Indium-doped crystals: calculated density of states near the Fermi level and substitution energy

The table lists the density of states near the Fermi level and substitution energy of 9 indium-doped crystals. All values were calculated with PBEsol in VASP 6.6.1.

| crystal | crystal structure | defect | DOS within 0.4 eV of the Fermi level (states/eV per atom) | substitution energy (eV) |
|---|---|---|---|---|
| NbMoN2 | P-3m1 | In-doped, cell of 32 atoms | 0.381 | 2.095 |
| CaPd5Se | P4/mmm | In-doped, cell of 28 atoms | 0.361 | 0.119 |
| TaSiC2 | P6_3mc | In-doped, cell of 32 atoms | 0.304 | 1.828 |
| CuAg5Sn2 | Pm | In-doped, cell of 32 atoms | 0.262 | -0.158 |
| CaSi2 | R-3m | In-doped, cell of 24 atoms | 0.177 | 0.757 |
| GeSn5 | Cm | In-doped, cell of 24 atoms | 0.175 | 0.297 |
| Si5Sn | P-3m1 | In-doped, cell of 36 atoms | 0.139 | 0.741 |
| Hg2TeS | R3m | In-doped, cell of 28 atoms | 0.102 | -0.511 |
| MgCd4O5 | C2/m | In-doped, cell of 30 atoms | 0.044 | -0.858 |

At 2.095 eV, the substitution energy of In-doped NbMoN2 is the highest in the set. At -0.858 eV, that of In-doped MgCd4O5 is the lowest. Crystals with a higher density of states near the Fermi level tend to have a higher substitution energy. One exception concerns In-doped CaPd5Se and In-doped CaSi2. Of the two, In-doped CaPd5Se has the higher density of states near the Fermi level, at 0.361 states/eV per atom compared with 0.177 states/eV per atom. Its substitution energy of 0.119 eV is nevertheless lower than the 0.757 eV found for In-doped CaSi2.

Defects here are uncharged. The pure elements serve as the reservoir for atoms added or removed.